This table lists formation energy, mean nearest-neighbour distance and density for 10 crystals that contain germanium, all calculated with PET-OMAD-S+D3(BJ) in UPET.

```
crystal          formation energy (eV/atom)  mean nearest-neighbour distance (Å)  density (g/cm³)
Ge3N4 (I-43d)                       -0.2395                                1.840             5.85
HfSiGeN4 (Pm)                       -0.9146                                1.818             6.48
GeSn5N8 (Pm)                         0.0803                                1.970             6.10
Si5GeC6 (P31m)                      -0.1963                                1.881             3.79
ZnGeP2 (I-42d)                      -0.1747                                2.315             4.34
GeC7 (P-43m)                         0.6574                                1.637             4.65
MgGeP2 (I-42d)                      -0.2640                                2.360             3.09
Si5GeC6 (Cm)                        -0.1984                                1.878             3.79
MgGeAs2 (I-42d)                     -0.1864                                2.457             4.30
SiGe2 (Pmn2_1)                       0.0073                                2.384             4.54
```

Between density and formation energy there's no clear relation in this table. Of all the crystals listed, GeC7 comes out with the highest formation energy, 0.6574 eV/atom, while HfSiGeN4 has the lowest, -0.9146 eV/atom.